For 8 crystals that contain sulfur, the volume per atom, band gap and density given here were obtained from calculations with LDA, performed in SIESTA 5.4.2.

| crystal | structure | volume per atom (Å³) | band gap (eV) | density (g/cm³) |
|---|---|---|---|---|
| GaSbS3 | C2/m | 21.7 | 1.152 | 4.39 |
| Pb4TeSeS2 | Pm | 28.4 | 0.374 | 8.04 |
| Pb2SeS | C2/m | 26.7 | 0.222 | 8.16 |
| Mo4TeSe5S2 | P3m1 | 19.5 | 0.193 | 6.88 |
| Zn2Cu3S5 | I4/mmm | 14.4 | 0.000 | 5.56 |
| NbMoS4 | C2/m | 17.5 | 0.000 | 5.00 |
| Sn4Se5S3 | P3m1 | 22.8 | 0.000 | 5.87 |
| TaWSeS3 | P3m1 | 18.2 | 0.000 | 8.19 |

As a rule, though with some deviations, the crystals whose band gap is larger are also those whose volume per atom is larger. One deviation concerns GaSbS3 and Pb2SeS. The band gap is larger for GaSbS3, at 1.152 eV against 0.222 eV, but the volume per atom of GaSbS3, 21.7 Å³, is smaller than that of Pb2SeS, 26.7 Å³. In the comparison of Mo4TeSe5S2 with Sn4Se5S3, the expected relation is again not observed: Mo4TeSe5S2 shows the larger band gap (0.193 eV versus 0.000 eV), and yet its volume per atom of 19.5 Å³ is smaller than the value of 22.8 Å³ for Sn4Se5S3.